**Maximum atomic spin moments of crystals of space group R3 that contain oxygen**

For 6 crystals of space group R3 that contain oxygen, maximum atomic spin moments were calculated with PBE0 using VASP. The results are tabulated below. The crystal structures were relaxed beforehand with PBEsol. The mean atomic mass is not a calculated result but follows from the formula. Some of these crystals exist only on paper, and calculations of this kind cannot show which of them can be made.

```
crystal    max. spin moment of an atom (μB)  mean atomic mass (u)
Ni3SeO6                                1.69                 35.10
Ni3SO6                                 1.69                 30.41
Ni3TeO6                                1.72                 39.97
TiFe2PbO6                              4.13                 46.28
ScFeBi2O6                              4.20                 61.48
ScMn2BiO6                              4.25                 45.98
```

With almost equal maximum atomic spin moment, 4.20 μB for ScFeBi2O6 and 4.25 μB for ScMn2BiO6, the two differ clearly in mean atomic mass: 61.48 u against 45.98 u. A larger maximum atomic spin moment generally goes with a higher mean atomic mass in this set. One exception is ScMn2BiO6 compared with TiFe2PbO6: its maximum atomic spin moment is larger (4.25 μB against 4.13 μB), but its mean atomic mass is lower (45.98 u against 46.28 u).